This table collects LDA results for the Fermi velocity and density of states near the Fermi level of 11 crystals that contain scandium. I performed the calculations with FLEUR MaX-R8.1. The geometries come from an earlier relaxation with PBE, not from the method used for the properties. Note on the mass column: these values follow from the formulas and were not computed.

```
crystal,mean Fermi velocity (×10⁵ m/s),DOS within 0.2 eV of the Fermi level (states/eV per atom),mean atomic mass (u)
LuScBiSb (R3m),6.587,0.183,137.67
ScTaMo2 (P2/m),4.104,0.982,104.45
ScCu3 (I4/mmm),4.910,0.486,58.90
ScTaH2 (Pmmm),3.268,0.412,56.98
Sc2AlGa (Cmmm),3.096,0.576,46.65
CuScO2 (P4/mmm),5.067,0.303,35.12
ScNbH2 (Pmmm),3.108,0.485,34.97
ScVH2 (Pmmm),2.320,0.612,24.48
ScHF (half-Heusler),2.865,0.617,21.65
ScBN2 (P4/mmm),4.602,0.168,20.95
ScH2 (fluorite),5.406,0.247,15.66
```

LuScBiSb shows the highest Fermi velocity in the table, 6.587 ×10⁵ m/s, while ScVH2 shows the lowest, 2.320 ×10⁵ m/s. As a rule, though not without exceptions, the crystals with a higher density of states near the Fermi level are those whose Fermi velocity is lower. Compare ScTaMo2 and Sc2AlGa. The density of states near the Fermi level of ScTaMo2 is higher (0.982 states/eV per atom against 0.576 states/eV per atom), but its Fermi velocity is higher (4.104 ×10⁵ m/s against 3.096 ×10⁵ m/s), contrary to the tendency. I find another exception in ScCu3 and ScTaH2. With 0.486 states/eV per atom against 0.412 states/eV per atom, ScCu3 has the higher density of states near the Fermi level, but its Fermi velocity is higher than that of ScTaH2, at 4.910 ×10⁵ m/s compared with 3.268 ×10⁵ m/s. For ScCu3 and ScNbH2, the Fermi velocities (4.910 ×10⁵ m/s and 3.108 ×10⁵ m/s) differ clearly, although the densities of states near the Fermi level (0.486 states/eV per atom and 0.485 states/eV per atom) are nearly the same. I find a mean Fermi velocity of 3.393 ×10⁵ m/s for the 5 crystals that contain hydrogen, and of 4.728 ×10⁵ m/s for all others.